Computed net spin moment per atom and density of states near the Fermi level across crystals of space group P2/m

The table below lists the net spin moment per atom and density of states near the Fermi level of 8 crystals of space group P2/m, all calculated with SCAN in VASP. All calculations start from structures relaxed earlier with PBEsol.

<table>
<tr><th>crystal</th><th>net moment per atom (μB)</th><th>DOS within 0.2 eV of the Fermi level (states/eV per atom)</th></tr>
<tr><td>MnFe2Ni</td><td>2.2</td><td>1.0</td></tr>
<tr><td>Fe2NiRu</td><td>1.6</td><td>0.9</td></tr>
<tr><td>Fe5Co2Ni3</td><td>1.9</td><td>0.7</td></tr>
<tr><td>FeCo2Ni</td><td>1.7</td><td>0.7</td></tr>
<tr><td>Cr3WSb4</td><td>1.1</td><td>0.5</td></tr>
<tr><td>Mn3WSb4</td><td>1.2</td><td>0.5</td></tr>
<tr><td>Cr2CuS4</td><td>0.7</td><td>0.4</td></tr>
<tr><td>Cd2FeAgO4</td><td>0.6</td><td>0.1</td></tr>
</table>

On the whole, a higher density of states near the Fermi level goes with a larger net spin moment per atom in this table. Compared with Fe5Co2Ni3, Fe2NiRu has the higher density of states near the Fermi level (0.9 states/eV per atom against 0.7 states/eV per atom). Even so, its net spin moment per atom is smaller: 1.6 μB against 1.9 μB.